The values of minimum direct gaps in the table come from B3LYP calculations in VASP 6.6.1 on 6 crystals of space group I4/mmm. Before these calculations, we relax the crystal structures with r2SCAN. Unlike the other columns, the mean atomic mass depends only on the formula.

```
crystal     mean atomic mass (u)  minimum direct gap (eV)
Pb3Te2S                      151                    1.197
SnPb4Se2S3                   120                    1.053
Ag5I4F                       107                    2.272
Ag5Br4F                       88                    2.656
Ag5Cl4F                       70                    2.968
Sr2TiO4                       41                    3.965
```

A higher mean atomic mass tends to go with a smaller minimum direct gap in this set. An exception is Pb3Te2S, whose mean atomic mass of 151 u is higher than that of SnPb4Se2S3 (120 u), while its minimum direct gap, 1.197 eV, is larger than that of SnPb4Se2S3, 1.053 eV. Going down the group in Ag5Cl4F 2.968 eV, Ag5Br4F 2.656 eV, Ag5I4F 2.272 eV, the minimum direct gap decreases every time. At 3.965 eV, the minimum direct gap of Sr2TiO4 exceeds that of every other crystal here, and at 1.053 eV, the minimum direct gap of SnPb4Se2S3 falls below all the rest.